Maximum atomic spin moment, band gap on the k-point mesh and formation energy of crystals that contain hafnium

The table covers 15 crystals that contain hafnium. Its columns give the maximum atomic spin moment, band gap on the k-point mesh and formation energy, computed with PBE+U in VASP 6.6.1. Zero stands for any gap under 0.1 eV. Bear in mind that the mean atomic mass is not a computed value. The formula fixes it.

| crystal | structure | mean atomic mass (u) | max. spin moment of an atom (μB) | gap on the k-point mesh (eV) | formation energy (eV/atom) |
|---|---|---|---|---|---|
| Sr2HfVO6 | P-1 | 50 | 1.0 | 1.43 | -3.364 |
| Cs2HfNi3F12 | R-3m | 47 | 1.8 | 4.74 | -3.042 |
| RbHfCoF7 | Cmcm | 46 | 2.8 | 3.26 | -3.442 |
| HfCr4Pb5O15 | Cmm2 | 66 | 2.9 | 0.56 | -1.993 |
| HfCr4Sn5O15 | Cm | 49 | 2.9 | 0.00 | -2.052 |
| NaHfCrO4 | Pmc2_1 | 45 | 3.0 | 2.85 | -2.976 |
| KHf2FeF11 | Cm | 44 | 3.8 | 4.64 | -3.749 |
| Hf2FeAgF11 | C2/m | 49 | 3.8 | 3.38 | -3.488 |
| HfMn2CrO6 | Pmm2 | 44 | 4.6 | 1.00 | -2.380 |
| Hf2MnCu2F14 | P1 | 42 | 4.6 | 0.00 | -3.227 |
| KHfMnF7 | Cmcm | 41 | 4.7 | 4.85 | -3.659 |
| Hf3MnO4F6 | Fm-3m | 55 | 4.7 | 3.54 | -3.783 |
| EuHfCu7 | C2/m | 86 | 6.7 | 0.00 | -0.049 |
| Gd2HfRh5B2 | P4/mbm | 103 | 6.9 | 0.00 | -0.767 |
| Gd8Hf2CuSb5 | I422 | 143 | 7.1 | 0.00 | -0.702 |

- For the 7 crystals that contain fluorine, the band gap on the k-point mesh averages 3.49 eV. For all the others it averages 0.73 eV.
- Here band gap on the k-point mesh and formation energy mostly move in opposite directions. A larger band gap on the k-point mesh usually comes with a lower formation energy.
- Compare Cs2HfNi3F12 and RbHfCoF7. Cs2HfNi3F12 has the larger band gap on the k-point mesh, 4.74 eV against 3.26 eV. But its formation energy, -3.042 eV/atom, is higher than the -3.442 eV/atom of RbHfCoF7.